Crystals that contain mercury: calculated formation energy and volume per atom

Using VASP with TM, we obtained the formation energy and volume per atom of 14 crystals that contain mercury, listed below.

```
crystal,structure,formation energy (eV/atom),volume per atom (Å³)
MgHgPb2As4,I-4,0.07,29.241
Hg4TeSe3,Cmmm,-0.06,24.233
Hg3PbTe4,Pm-3m,-0.09,28.902
HgS,wurtzite,-0.12,25.966
ZnHg3Te4,P-43m,-0.13,32.889
HgPbSe2,P-4m2,-0.16,33.866
Ag2HgSnSe2S2,Cm,-0.17,25.907
Zn3HgTe4,P-43m,-0.27,29.523
HgCdSe2,P-4m2,-0.32,28.905
AlCuHg2Se4,I-4,-0.33,24.870
Cd5HgTe4Se2,P3m1,-0.34,32.426
ZnHgSe2,P-4m2,-0.35,25.640
AlCdCuHgSe4,I-4,-0.43,24.732
MgHgSe2,P-4m2,-0.67,27.532
```

Across these crystals, the volume per atom gives little guide to the formation energy. MgHgPb2As4 and HgCdSe2 are close in volume per atom (29.241 Å³, 28.905 Å³) yet far apart in formation energy (0.07 eV/atom, −0.32 eV/atom).